The following table gives the calculated formation energy and mean nearest-neighbour distance of 14 crystals that contain indium. The calculations were carried out with PET-OMat-S in UPET.

```json
[
  {"crystal": "Sc2Al6Ga3InP12", "structure": "P1", "formation energy (eV/atom)": -0.560, "mean nearest-neighbour distance (Å)": 2.3982},
  {"crystal": "Sc2InNi2", "structure": "P4/mbm", "formation energy (eV/atom)": -0.536, "mean nearest-neighbour distance (Å)": 2.6373},
  {"crystal": "In2Se3", "structure": "Immm", "formation energy (eV/atom)": -0.421, "mean nearest-neighbour distance (Å)": 2.7346},
  {"crystal": "Al2GaIn2P5", "structure": "Cm", "formation energy (eV/atom)": -0.419, "mean nearest-neighbour distance (Å)": 2.4178},
  {"crystal": "Al2In2AsP3", "structure": "Pm", "formation energy (eV/atom)": -0.372, "mean nearest-neighbour distance (Å)": 2.4535},
  {"crystal": "Al5In3Au4", "structure": "P-42m", "formation energy (eV/atom)": -0.336, "mean nearest-neighbour distance (Å)": 2.6708},
  {"crystal": "In5As3P2", "structure": "R3m", "formation energy (eV/atom)": -0.226, "mean nearest-neighbour distance (Å)": 2.6244},
  {"crystal": "AgInTe2", "structure": "R-3m", "formation energy (eV/atom)": -0.191, "mean nearest-neighbour distance (Å)": 3.0089},
  {"crystal": "In4SbAsP2", "structure": "P-42m", "formation energy (eV/atom)": -0.169, "mean nearest-neighbour distance (Å)": 2.6517},
  {"crystal": "AlIn3Sb3As", "structure": "Pm", "formation energy (eV/atom)": -0.130, "mean nearest-neighbour distance (Å)": 2.7218},
  {"crystal": "InAlSb2", "structure": "I-42d", "formation energy (eV/atom)": -0.125, "mean nearest-neighbour distance (Å)": 2.7453},
  {"crystal": "MnInNiCu", "structure": "P4/nmm", "formation energy (eV/atom)": -0.023, "mean nearest-neighbour distance (Å)": 2.6280},
  {"crystal": "InB2As2P", "structure": "P3m1", "formation energy (eV/atom)": 0.032, "mean nearest-neighbour distance (Å)": 2.1448},
  {"crystal": "InCu4", "structure": "P-6m2", "formation energy (eV/atom)": 0.224, "mean nearest-neighbour distance (Å)": 2.6080}
]
```

The formation energy and the mean nearest-neighbour distance do not appear to be related in any clear way for the crystals listed here. The highest formation energy in the table is found for InCu4 (0.224 eV/atom), and the lowest formation energy for Sc2Al6Ga3InP12 (-0.560 eV/atom).